Set out below are the formation energy, Poisson's ratio and lattice parameter a of 10 crystals of space group P2_1. Every value was calculated with SevenNet 0.13.0, using SevenNet-l3i5.

```
crystal   formation energy (eV/atom)  Poisson's ratio  a (Å)
LuNbO4                       −3.0519            0.308  5.221
ScNbO4                       −2.9680            0.304  5.120
NbAlO4                       −2.6233            0.312  4.984
TiSiN2O                      −1.7509            0.329  5.637
NiRuSi2                      −0.5912            0.367  4.594
CoIrSi2                      −0.5830            0.393  4.566
Ru2SiGe                      −0.4601            0.346  4.811
NiRuSiGe                     −0.4514            0.361  4.708
CoIrSiGe                     −0.4237            0.373  4.630
CoNiSiGe                     −0.3781            0.378  4.558
```

Of the crystals in the table, CoIrSi2 has the highest Poisson's ratio, at 0.393, and ScNbO4 the lowest, at 0.304. There is a general tendency for the Poisson's ratio to be lower in those crystals whose lattice parameter a is larger. The tendency does not hold for TiSiN2O and ScNbO4. Although the lattice parameter a of TiSiN2O is larger (5.637 Å as against 5.120 Å), its Poisson's ratio of 0.329 is higher than the 0.304 of ScNbO4. The 4 crystals that contain oxygen have a mean Poisson's ratio of 0.313, the remainder one of 0.370.